For 9 point defects in crystals that contain silicon, we calculated the change in volume per atom, substitution energy and distance to the site's neighbours with MACE-MPA-0, using MACE 0.3.16. The results are collected in the table below.

| crystal | crystal structure | defect | change in volume (%) | substitution energy (eV) | mean distance to neighbours (Å) |
|---|---|---|---|---|---|
| Si5GeN8 | I-4 | B-doped, cell of 56 atoms | -1.36 | 2.4 | 1.63 |
| W3MoSi8 | P2/m | As-doped, cell of 24 atoms | 0.93 | 1.5 | 2.67 |
| WSiC2 | R3m | Ga-doped, cell of 28 atoms | 1.59 | 1.3 | 2.01 |
| HfSiSe | P4/nmm | Br-doped, −1% biaxial strain in the (001) plane, cell of 48 atoms | 1.57 | 1.1 | 2.77 |
| HfTi3Si3Ge | Pm | Mo-doped, cell of 32 atoms | -0.42 | 1.0 | 2.68 |
| Si3Ge11 | R3m | In-doped, cell of 42 atoms | 1.53 | 0.7 | 2.61 |
| Si5Ge3 | Pm | As-doped, cell of 32 atoms | 0.09 | 0.1 | 2.48 |
| SiGe | R-3m | As-doped, −1% biaxial strain in the (0001) plane, cell of 28 atoms | 0.03 | 0.0 | 2.47 |
| MnFe2Si | Heusler | Co-doped, cell of 32 atoms | 0.11 | -0.3 | 2.42 |

Looking at the distance to the site's neighbours, the largest value belongs to Br-doped HfSiSe (2.77 Å) and the smallest to B-doped Si5GeN8 (1.63 Å). In this table, the change in volume per atom shows no clear dependence on the distance to the site's neighbours. With a nearly equal distance to the site's neighbours (2.67 Å versus 2.68 Å), As-doped W3MoSi8 and Mo-doped HfTi3Si3Ge still have a markedly different change in volume per atom, 0.93 % versus -0.42 %.